Point defects in crystals that contain oxygen compared by maximum atomic spin moment and distance to the site's neighbours

Calculated with PBE in the unnamed code, the maximum atomic spin moment and distance to the site's neighbours of 17 point defects in crystals that contain oxygen are collected in the table below.

```
crystal    crystal structure                                                               defect  max. spin moment of an atom (μB)  mean distance to neighbours (Å)
BaSnP2O8                C2/m                                                             12.5% Si                             0.300                           1.6358
SiO2                      P1                                            N-doped, cell of 24 atoms                             0.509                           1.7033
Sr3As2O8                R-3m                                           Ge-doped, cell of 26 atoms                             0.176                           1.7710
Si2GeO6                   C2                                                              2.78% N                             0.542                           1.7797
W3MoO12                   P4                                                              8.33% N                             0.399                           1.7899
ScAlMgO4                 R3m                                           Zn-doped, cell of 28 atoms                             0.192                           2.0025
CoNi3O4                 Cmmm                                           Ga-doped, cell of 32 atoms                             2.501                           2.0262
VO2                 P4_2/mnm                                           Zr-doped, cell of 24 atoms                             0.906                           2.0851
AlCo4SiO8              F-43m                                           Sn-doped, cell of 28 atoms                             2.549                           2.0861
HfSn3O8                 C2/m                                                              12.5% N                             0.695                           2.1368
TiO2                    Pnnm                     12.5% H, −1.5% biaxial strain in the (100) plane                             0.267                           2.1379
Zn3CdO4                   Pm  Ag-doped, −1.5% biaxial strain in the (001) plane, cell of 32 atoms                             0.273                           2.2050
Sc2O3                   C2/m                                            N-doped, cell of 30 atoms                             0.561                           2.2540
Sc2Si2O7                C2/m                                           Sn-doped, cell of 55 atoms                             0.174                           2.2664
Mg2Zn3O5                R-3m                                                             16.7% Cu                             0.573                           2.2696
TiV3O8                  P2/m                                                              12.5% P                             1.232                           2.2734
Ta2O5                   Cmmm                                           As-doped, cell of 28 atoms                             0.365                           2.4702
```

- The largest distance to the site's neighbours in the table belongs to As-doped Ta2O5 (2.4702 Å), the smallest to BaSnP2O8 with 12.5% Si (1.6358 Å).
- There is no evident trend linking distance to the site's neighbours to maximum atomic spin moment in the data below.
- Ge-doped Sr3As2O8 and Sn-doped Sc2Si2O7 have nearly the same maximum atomic spin moment (0.176 μB and 0.174 μB) but clearly different distances to the site's neighbours (1.7710 Å and 2.2664 Å).